Values of minimum optical phonon frequency and Young's modulus for a set of crystals of four elements

Here are 14 crystals of four elements with their minimum optical phonon frequency and Young's modulus, calculated with LDA using Quantum ESPRESSO.

```json
[
  {"crystal": "SiGeSe2S2", "structure": "C2", "min. optical phonon at Γ (cm⁻¹)": 57.9, "Young's modulus (GPa)": 40.23},
  {"crystal": "Zn3Hg2Te4Se", "structure": "Imm2", "min. optical phonon at Γ (cm⁻¹)": 14.6, "Young's modulus (GPa)": 52.65},
  {"crystal": "ZnCd2HgS4", "structure": "P-4m2", "min. optical phonon at Γ (cm⁻¹)": 26.0, "Young's modulus (GPa)": 56.62},
  {"crystal": "Zn4TeSe2S", "structure": "Amm2", "min. optical phonon at Γ (cm⁻¹)": 44.1, "Young's modulus (GPa)": 78.96},
  {"crystal": "Be3CdSe3S", "structure": "R3m", "min. optical phonon at Γ (cm⁻¹)": 86.6, "Young's modulus (GPa)": 98.20},
  {"crystal": "AlGa2SbP2", "structure": "P3m1", "min. optical phonon at Γ (cm⁻¹)": 50.1, "Young's modulus (GPa)": 104.80},
  {"crystal": "AlBAsN", "structure": "P-6m2", "min. optical phonon at Γ (cm⁻¹)": -73.9, "Young's modulus (GPa)": 115.33},
  {"crystal": "ScGaCu2O4", "structure": "P-3m1", "min. optical phonon at Γ (cm⁻¹)": 50.7, "Young's modulus (GPa)": 146.40},
  {"crystal": "YScInN3", "structure": "P3m1", "min. optical phonon at Γ (cm⁻¹)": 107.1, "Young's modulus (GPa)": 280.48},
  {"crystal": "TiMnIrGe", "structure": "F-43m", "min. optical phonon at Γ (cm⁻¹)": 206.1, "Young's modulus (GPa)": 286.77},
  {"crystal": "Ba2TiNbO6", "structure": "Fm-3m", "min. optical phonon at Γ (cm⁻¹)": 129.8, "Young's modulus (GPa)": 287.21},
  {"crystal": "ScAlIn2N4", "structure": "Cmmm", "min. optical phonon at Γ (cm⁻¹)": 110.0, "Young's modulus (GPa)": 312.05},
  {"crystal": "YScAl2N4", "structure": "P2/m", "min. optical phonon at Γ (cm⁻¹)": 123.9, "Young's modulus (GPa)": 338.32},
  {"crystal": "YSc2AlN4", "structure": "R3m", "min. optical phonon at Γ (cm⁻¹)": 125.5, "Young's modulus (GPa)": 349.62}
]
```

Broadly speaking, a crystal with a higher minimum optical phonon frequency also has a higher Young's modulus, but the pattern is not strict. SiGeSe2S2 doesn't follow this. Its minimum optical phonon frequency is higher than that of AlBAsN (57.9 cm⁻¹ against -73.9 cm⁻¹), yet its Young's modulus, 40.23 GPa, is lower than the 115.33 GPa of AlBAsN. YSc2AlN4 has the highest Young's modulus in the table, at 349.62 GPa, and SiGeSe2S2 the lowest, at 40.23 GPa. About the phonon table: frequencies shown with a minus sign are imaginary, so the structure they belong to is not stable as given.